Computed Fermi velocity and density of states near the Fermi level across crystals of two elements

This page gives calculated Fermi velocity and density of states near the Fermi level for 8 crystals of two elements. The calculations were done in the unnamed code at the r2SCAN+SOC level. Before these calculations, all structures were relaxed with PBE. Unlike the other columns, the mean atomic mass needs no calculation beyond the formula.

```
crystal  structure  mean atomic mass (u)  mean Fermi velocity (×10⁵ m/s)  DOS within 0.2 eV of the Fermi level (states/eV per atom)
PtRh        P4/mmm                149.00                           3.801                                                       1.61
NaTl         Fd-3m                113.69                           4.441                                                       0.19
HfN      rock salt                 96.25                          10.844                                                       0.30
HfTi3       P4/mmm                 80.52                           2.838                                                       1.61
AlAg          R-3m                 67.43                           9.938                                                       0.33
NbN       wurtzite                 53.46                           3.290                                                       0.26
NbSi2       I4/mmm                 49.69                           7.304                                                       0.29
VSi2        I4/mmm                 35.70                           5.337                                                       0.39
```

For these crystals, knowing the density of states near the Fermi level tells you little about the Fermi velocity.